I used VASP with vdW-DF-cx to calculate the minimum optical phonon frequency and density of the 10 crystals of two elements in this table. Mean atomic mass is taken from the formula and is not an output of the runs.

| crystal | mean atomic mass (u) | min. optical phonon at Γ (cm⁻¹) | density (g/cm³) |
|---|---|---|---|
| BN (P6_3/mmc) | 12.41 | 40 | 2.34 |
| SiO2 (CdI2 type) | 20.03 | 545 | 3.44 |
| SiS2 (CdI2 type) | 30.74 | 232 | 2.83 |
| VN (WC type) | 32.47 | 578 | 6.41 |
| TiCu (P4/mmm) | 55.71 | 201 | 6.72 |
| SiSe2 (CdI2 type) | 62.01 | 129 | 4.83 |
| InN (wurtzite) | 64.41 | 81 | 6.84 |
| TaB2 (P6/mmm) | 67.52 | 411 | 12.26 |
| ZrSe2 (CdI2 type) | 83.06 | 113 | 5.61 |
| NiTe (NiAs type) | 93.15 | 101 | 8.61 |

The mean atomic mass and the minimum optical phonon frequency do not appear to be related in any clear way here. I get the highest minimum optical phonon frequency for VN, at 578 cm⁻¹, and the lowest minimum optical phonon frequency for BN, at 40 cm⁻¹.